Calculations with PBE in Quantum ESPRESSO 7.5 yielded the minimum direct gap and volume per atom of 12 crystals that contain strontium, which are listed below. These results do not imply that all of the crystals can be prepared. Calculations of this kind are silent on that question, and some of the structures are hypothetical.

| crystal | structure | minimum direct gap (eV) | volume per atom (Å³) |
|---|---|---|---|
| SrLi3GaTe4 | P-43m | 0.664 | 32.1 |
| SrSnN2 | P4/nmm | 0.839 | 17.2 |
| SrPdF4 | I4/mcm | 1.123 | 15.8 |
| Sr4P2O | I4/mmm | 1.300 | 26.7 |
| SrBi2O6 | P-31m | 1.436 | 16.6 |
| Ba3SrO4 | Pm-3m | 2.194 | 20.9 |
| SrLi4Te2Br2 | P4/mmm | 2.396 | 30.1 |
| Ba2SrTi3O9 | P4mm | 2.415 | 13.1 |
| Sr2SnO4 | I4/mmm | 2.920 | 15.3 |
| BaSrZr2O6 | Imm2 | 3.565 | 14.7 |
| SrZrHfPbO6 | R3m | 3.857 | 14.6 |
| BaSrHf2O6 | Pmm2 | 4.037 | 14.6 |

Of all entries, BaSrHf2O6 shows the largest minimum direct gap, 4.037 eV, and SrLi3GaTe4 the smallest, 0.664 eV. Crystals with a larger minimum direct gap tend to have a smaller volume per atom. One departure from the trend involves SrLi4Te2Br2 and SrPdF4: SrLi4Te2Br2 has the larger minimum direct gap of the two (2.396 eV versus 1.123 eV) but the larger volume per atom (30.1 Å³ versus 15.8 Å³). A similar minimum direct gap does not imply a similar volume per atom, as SrLi4Te2Br2 (2.396 eV, 30.1 Å³) and Ba2SrTi3O9 (2.415 eV, 13.1 Å³) show. Averaged over the 8 crystals that contain oxygen, the minimum direct gap is 2.716 eV, and over the others 1.256 eV.